### Calculated Poisson's ratio, bulk modulus and longitudinal speed of sound of crystals of space group Imma

For each of 10 crystals of space group Imma, we calculated the Poisson's ratio, bulk modulus and longitudinal speed of sound with PET-OMat-S, using UPET, and the results are collected in the table below.

| crystal | Poisson's ratio | bulk modulus (GPa) | longitudinal speed of sound (km/s) |
|---|---|---|---|
| HfVW | 0.37 | 171 | 4.2 |
| TiCoCu | 0.33 | 156 | 5.7 |
| AlCoCu | 0.33 | 136 | 5.6 |
| MgMnPtO4 | 0.35 | 131 | 5.3 |
| NaMnFeO4 | 0.33 | 120 | 6.7 |
| MnAlInCo | 0.31 | 109 | 4.8 |
| PdReS4 | 0.27 | 38 | 3.4 |
| ZnGeH6 | 0.23 | 27 | 4.7 |
| ZnSiH6 | 0.23 | 25 | 5.2 |
| ZnSnH6 | 0.19 | 24 | 4.3 |

At one end of the range is HfVW, whose Poisson's ratio is highest in the table at 0.37, and at the other end is ZnSnH6, whose Poisson's ratio is lowest, at 0.19. The Poisson's ratio follows the bulk modulus fairly well here. In most pairs of crystals, the one with the higher bulk modulus also has the higher Poisson's ratio. Not every pair follows this pattern. Compare TiCoCu and MgMnPtO4: TiCoCu has the higher bulk modulus, 156 GPa to 131 GPa, and still its Poisson's ratio, 0.33, is lower than the 0.35 of MgMnPtO4. The mean Poisson's ratio is 0.22 for the 3 crystals that contain hydrogen and 0.33 for all other crystals in the table.